## Volume per atom and net spin moment per atom of crystals that contain nickel: calculated values

Listed below are 11 crystals that contain nickel with their volume per atom and net spin moment per atom. These are calculated values, obtained with PBE in VASP. The densities here are likely to be slightly too low, since PBE usually gives volumes somewhat larger than measured.

| crystal | volume per atom (Å³) | net moment per atom (μB) |
|---|---|---|
| ZnNiC2O6 (R-3) | 9.5 | 0.200 |
| CoNi2SO6 (R3) | 9.7 | 0.300 |
| Al4Ni12C (P4/mmm) | 11.1 | 0.039 |
| MnFe2Ni9 (P-3m1) | 11.2 | 1.209 |
| InNiO3 (P4mm) | 11.8 | 0.125 |
| Ta6Ni16Ge7 (Fm-3m) | 12.9 | 0.000 |
| Lu3AlNi8 (P6_3/mmc) | 14.2 | 0.000 |
| Nb4NiSi (P4/mcc) | 16.2 | 0.000 |
| YGaNi (Pnma) | 18.1 | 0.000 |
| SrIn3Ni2Au (Pmmn) | 21.4 | 0.000 |
| Sr2NiPd2Bi4 (I4/mmm) | 26.6 | 0.000 |

The volume per atom and the net spin moment per atom tend to move in opposite directions: crystals with a larger volume per atom mostly show a smaller net spin moment per atom. For MnFe2Ni9 and ZnNiC2O6 the tendency is reversed. The volume per atom is 11.2 Å³ for MnFe2Ni9 and 9.5 Å³ for ZnNiC2O6, while the net spin moment per atom is 1.209 μB and 0.200 μB, so that the net spin moment per atom of MnFe2Ni9 is larger despite its larger volume per atom. Al4Ni12C and MnFe2Ni9 have nearly the same volume per atom (11.1 Å³ and 11.2 Å³) but clearly different values of net spin moment per atom (0.039 μB and 1.209 μB).